Elemental crystals and their calculated shortest interatomic distance and density

The shortest interatomic distance and density of the 15 elemental crystals in the following table are calculated values, obtained with PBEsol as implemented in the unnamed code.

| crystal | structure | shortest distance (Å) | density (g/cm³) |
|---|---|---|---|
| Os | hcp | 2.67 | 22.7 |
| Re | R-3m | 2.73 | 21.2 |
| Pb | fcc | 3.49 | 11.5 |
| Bi | C2/m | 3.22 | 10.7 |
| Cu | fcc | 2.52 | 9.3 |
| Fe | bcc | 2.41 | 8.6 |
| V | bcc | 2.56 | 6.5 |
| Nb | diamond | 2.51 | 6.3 |
| Ga | Cmcm | 2.48 | 5.8 |
| Ge | Ia-3 | 2.45 | 5.8 |
| Zr | diamond | 2.66 | 5.2 |
| Y | R-3m | 3.48 | 4.8 |
| C | Ia-3 | 1.45 | 3.6 |
| As | I4_132 | 2.44 | 3.0 |
| Ca | fcc | 3.86 | 1.6 |

Within this set, knowing the density of a crystal says little about its shortest interatomic distance. The density ranges from 1.6 g/cm³ for Ca up to 22.7 g/cm³ for Os.